**Substitution energy and density of states near the Fermi level for a set of point defects in crystals that contain hafnium**

For 10 point defects in crystals that contain hafnium, the table gives the substitution energy and density of states near the Fermi level. These are calculated values, obtained with PBE in Quantum ESPRESSO 7.5.

\begin{tabular}{lrrrr}
\hline
crystal & crystal structure & defect & substitution energy (eV) & DOS within 0.4 eV of the Fermi level (states/eV per atom) \\
\hline
ZrHfTiN3 & P3m1 & As-doped, cell of 24 atoms & 5.2 & 0.38 \\
ZrHfN2 & P-6m2 & C-doped, cell of 36 atoms & 1.7 & 0.25 \\
ZrHf3N4 & Pm-3m & Sn-doped, cell of 32 atoms & 6.2 & 0.32 \\
Hf2TiN3 & I4/mmm & Zr-doped, cell of 30 atoms & 0.0 & 0.37 \\
HfTaNbC3 & P-3m1 & Sc-doped, cell of 36 atoms & 0.6 & 0.28 \\
HfTaAlC & P-3m1 & In-doped, cell of 32 atoms & 0.4 & 0.33 \\
HfTiSi4 & F222 & Nb-doped, cell of 36 atoms & -0.1 & 0.33 \\
Sc3HfN4 & Pm-3m & C-doped, cell of 32 atoms & 2.3 & 0.13 \\
Hf2TiC3 & P-3m1 & B-doped, cell of 24 atoms & 1.1 & 0.19 \\
HfTi2N3 & P-3m1 & Nb-doped, cell of 24 atoms & 1.3 & 0.39 \\
\hline
\end{tabular}

The highest substitution energy in the table belongs to Sn-doped ZrHf3N4, at 6.2 eV. At the other end, Nb-doped HfTiSi4 has the lowest substitution energy, at -0.1 eV. The density of states near the Fermi level does not appear to depend in any clear way on the substitution energy for these crystals. The 3 crystals that contain zirconium have a mean substitution energy of 4.4 eV. The others average 0.8 eV. Defect energies are given for neutral defects, with atoms exchanged with the pure elements.